# Surface energy, work function, mean nearest-neighbour distance and density of states near the Fermi level of films that contain cobalt, computed values

The table below lists the surface energy, work function, mean nearest-neighbour distance and density of states near the Fermi level of 16 films that contain cobalt, all calculated with PBEsol in VASP 6.6.1.

```
crystal,crystal structure,film,surface energy (J/m²),work function (eV),mean nearest-neighbour distance (Å),DOS within 0.2 eV of the Fermi level (states/eV per atom)
CoRu3(001),C2/m,4.6 Å,3.15,5.016,2.495,1.530
TaCo2(10-10),P6_3/mmc,12.2 Å,3.10,4.385,2.429,1.384
BeCo(110),CsCl type,3.6 Å,3.00,4.915,2.249,1.262
CoB(010),Cmcm,10.7 Å,2.90,5.168,1.949,0.527
FeCo4(100),C2/m,3.6 Å,2.87,4.740,2.350,1.120
Co2MoB4(001),Immm,12.3 Å,2.66,5.147,1.923,0.412
CoNiB2(100),C2/m,3.6 Å,2.52,5.100,1.947,0.600
CoNiPd(110),I4mm,5.5 Å,2.28,4.937,2.424,1.381
CoIr2(0001),CdI2 type,19.1 Å,2.25,5.543,2.546,1.268
Co2NiPd(110),Pmmm,8.3 Å,2.04,5.110,2.409,1.223
CoNiSi2(110),Pmc2_1,8.2 Å,2.04,4.538,2.225,0.417
CoCu4(100),C2/m,3.7 Å,2.02,4.837,2.445,0.861
TiAl2CoNi2(010),Amm2,4.0 Å,1.85,4.376,2.273,0.737
Al3CoCu(11-20),P3m1,6.1 Å,1.78,4.723,2.404,0.562
CoCuSiGe(010),Pmc2_1,11.5 Å,1.72,4.075,2.308,0.541
CoSbS(100),Pmn2_1,8.9 Å,1.28,4.829,2.232,0.694
```

There is a general tendency for the density of states near the Fermi level to be higher in crystals whose mean nearest-neighbour distance is larger. This is not without exceptions. Al3CoCu(11-20), whose mean nearest-neighbour distance of 2.404 Å is larger than that of BeCo(110) (2.249 Å), has a density of states near the Fermi level of 0.562 states/eV per atom, which is lower than the 1.262 states/eV per atom of BeCo(110). BeCo(110) and CoNiSi2(110) have nearly the same mean nearest-neighbour distance, 2.249 Å and 2.225 Å, but clearly different values of the density of states near the Fermi level, 1.262 states/eV per atom and 0.417 states/eV per atom.